Here we summarize PBE calculations in VASP 6.6.1 of the density and lattice parameter a for 16 crystals of the Cu3Au type. The column with the mean atomic mass needs no calculation, since it follows from the formula.

```
crystal  mean atomic mass (u)  density (g/cm³)   a (Å)
Ba3Zn                     119              4.2  5.7327
RbBi3                     178              8.7  5.1502
Ca3Ti                      42              2.1  5.1090
Ca3Co                      45              2.7  4.8116
BaZn3                      83              5.1  4.8111
Sn3S                       97              6.3  4.6772
SnS3                       54              4.5  4.2808
Nb3Pb                     121             10.4  4.2653
RbPt3                     168             14.5  4.2505
BaOs3                     177             15.6  4.2284
Mo3Bi                     124             11.6  4.1419
ZrSi3                      44              4.6  3.9874
NiS3                       39              4.3  3.9099
VIr3                      157             18.5  3.8357
B3Bi                       60              7.1  3.8356
CaH3                       11              1.8  3.4146
```

The lattice parameter a is largest for Ba3Zn, with 5.7327 Å, and smallest for CaH3, with 3.4146 Å. The lattice parameter a and the density do not show any clear connection across these crystals. Averaged over the 3 crystals that contain barium, the lattice parameter a is 4.9241 Å. For the rest of the table it is 4.2823 Å. With almost equal lattice parameter a (3.9099 Å for NiS3, 3.8357 Å for VIr3), these two still differ clearly in density: 4.3 g/cm³ against 18.5 g/cm³.